Using UPET 0.3.1, we computed the Poisson's ratio, elastic constant C11, minimum optical phonon frequency and elastic constant C44 of 8 crystals of space group P-4m2 at the PET-OMat-S level. The results are listed in the table.

```
crystal     Poisson's ratio  C11 (GPa)  min. optical phonon at Γ (cm⁻¹)  C44 (GPa)
In2SbP                0.277      84.32                               51      30.43
Zn2TeSe               0.290      86.38                               57      31.20
Al2SbP                0.264     119.56                               96      43.43
ScInN2                0.338     214.26                              156      57.18
Li12MoTeN8            0.161     175.42                              158      65.44
Fe2Pd3Pt3             0.317     230.20                               81     101.61
Co2Ni3Cu3             0.320     229.69                              135     105.17
GaAlN2                0.236     367.46                              251     159.63
```

For the majority of entries, a crystal whose elastic constant C44 is higher than that of another also has a higher minimum optical phonon frequency. Comparing Fe2Pd3Pt3 and ScInN2 shows a deviation from this behaviour, since Fe2Pd3Pt3 combines a higher elastic constant C44 (101.61 GPa against 57.18 GPa) with a minimum optical phonon frequency that is lower (81 cm⁻¹ against 156 cm⁻¹). The 3 crystals that contain nitrogen have a mean minimum optical phonon frequency of 188 cm⁻¹, compared with 84 cm⁻¹ for the remaining crystals.